# Formation energy, volume per atom and density of crystals that contain molybdenum

We calculated the formation energy, volume per atom and density of 11 crystals that contain molybdenum. The method was rev-vdW-DF2, and the runs were done in VASP. The mean atomic mass needs no calculation of this kind. You can read it off the formula.

| crystal | structure | mean atomic mass (u) | formation energy (eV/atom) | volume per atom (Å³) | density (g/cm³) |
|---|---|---|---|---|---|
| ZrMoS4 | P2/m | 53 | -1.1529 | 19.35 | 4.510 |
| TiReMo2S8 | P-6m2 | 57 | -0.9419 | 18.05 | 5.232 |
| WMo3O12 | Cm | 41 | -2.1150 | 12.74 | 5.406 |
| WMoO6 | Pmn2_1 | 47 | -2.1473 | 12.74 | 6.123 |
| WMoO6 | Pm | 47 | -2.1485 | 12.73 | 6.128 |
| PtMoS4 | P-3m1 | 70 | -0.5646 | 18.30 | 6.340 |
| Mo3SnSe8 | Pmm2 | 87 | -0.4098 | 21.97 | 6.538 |
| ReMo3Se8 | Pmm2 | 92 | -0.5415 | 20.37 | 7.510 |
| TaMo3Te5Se3 | P3m1 | 112 | -0.3874 | 23.74 | 7.832 |
| W3MoSe6S2 | P3m1 | 99 | -0.6728 | 19.89 | 8.247 |
| ReW2MoTe8 | Pmm2 | 139 | -0.0450 | 25.41 | 9.098 |

In the table, ReW2MoTe8 has the highest density. That value is 9.098 g/cm³. At the other end sits ZrMoS4, with 4.510 g/cm³. Now compare the mean atomic mass with the density. Crystals whose mean atomic mass is higher mostly have a higher density too. This is a tendency, not a strict rule. Compare TiReMo2S8 with WMoO6 (Pm). The mean atomic mass is 57 u for TiReMo2S8 and 47 u for WMoO6 (Pm). The density is 5.232 g/cm³ for TiReMo2S8 and 6.128 g/cm³ for WMoO6 (Pm). So here the trend breaks, since the density of TiReMo2S8 is lower. TiReMo2S8 is the less dense of the two. This is despite its heavier atoms. The whole reason is volume: 18.05 Å³ per atom for TiReMo2S8, 12.73 Å³ for WMoO6 (Pm). Density is mean atomic mass over volume per atom. Likewise for ZrMoS4 compared with WMo3O12. The higher mean atomic mass belongs to ZrMoS4, with 53 u against 41 u. Its density should then follow the tendency. Instead it is lower, with 4.510 g/cm³ against 5.406 g/cm³ for WMo3O12. ZrMoS4 has the heavier atoms, yet it is less dense than WMo3O12. The reason is that its atoms take up more room. Its volume per atom is 19.35 Å³, against 12.74 Å³ for WMo3O12. Density is mean atomic mass over volume per atom. So the extra volume outweighs the extra mass.